## Computed minimum optical phonon frequency, volume per atom and density of crystals of space group P4/mmm

Let's look at 13 crystals of space group P4/mmm. We use SIESTA with LDA to calculate their minimum optical phonon frequency, volume per atom and density, and the table sums them up. We work out the mean atomic mass from the formula, so it isn't a result of the calculations.

<table>
<tr><th>crystal</th><th>min. optical phonon at Γ (cm⁻¹)</th><th>volume per atom (Å³)</th><th>mean atomic mass (u)</th><th>density (g/cm³)</th></tr>
<tr><td>InAu2Pd</td><td>82</td><td>16.713</td><td>154</td><td>15.280</td></tr>
<tr><td>InTlI2</td><td>28</td><td>33.834</td><td>143</td><td>7.031</td></tr>
<tr><td>NiW</td><td>168</td><td>12.630</td><td>121</td><td>15.944</td></tr>
<tr><td>TiAlIr2</td><td>97</td><td>13.875</td><td>115</td><td>13.741</td></tr>
<tr><td>InCu2Au</td><td>80</td><td>14.562</td><td>110</td><td>12.512</td></tr>
<tr><td>NiPd2Sn</td><td>117</td><td>14.384</td><td>98</td><td>11.262</td></tr>
<tr><td>ScHfCu2</td><td>118</td><td>15.682</td><td>88</td><td>9.279</td></tr>
<tr><td>CuPbS2</td><td>-122</td><td>19.615</td><td>84</td><td>7.087</td></tr>
<tr><td>YInN2</td><td>121</td><td>13.399</td><td>58</td><td>7.180</td></tr>
<tr><td>TiAl5CoW</td><td>84</td><td>13.983</td><td>53</td><td>6.317</td></tr>
<tr><td>Ca2ZrPbO6</td><td>-252</td><td>13.990</td><td>47</td><td>5.633</td></tr>
<tr><td>NaLiBr2</td><td>60</td><td>22.013</td><td>47</td><td>3.578</td></tr>
<tr><td>Al2CoCu</td><td>168</td><td>11.633</td><td>44</td><td>6.296</td></tr>
</table>

Minimum optical phonon frequency and volume per atom tend to pull in opposite directions here: a higher minimum optical phonon frequency usually comes with a smaller volume per atom. InAu2Pd breaks this: its minimum optical phonon frequency is 82 cm⁻¹ against -252 cm⁻¹ for Ca2ZrPbO6, so it has the higher minimum optical phonon frequency, yet its volume per atom of 16.713 Å³ is larger than the 13.990 Å³ of Ca2ZrPbO6. ScHfCu2 and TiAl5CoW break the pattern too: ScHfCu2 has the higher minimum optical phonon frequency (118 cm⁻¹ against 84 cm⁻¹), yet its volume per atom is larger, 15.682 Å³ against 13.983 Å³.

When a phonon frequency in the table shows up negative, read it as imaginary. An imaginary frequency means the crystal does not stay stable in this form.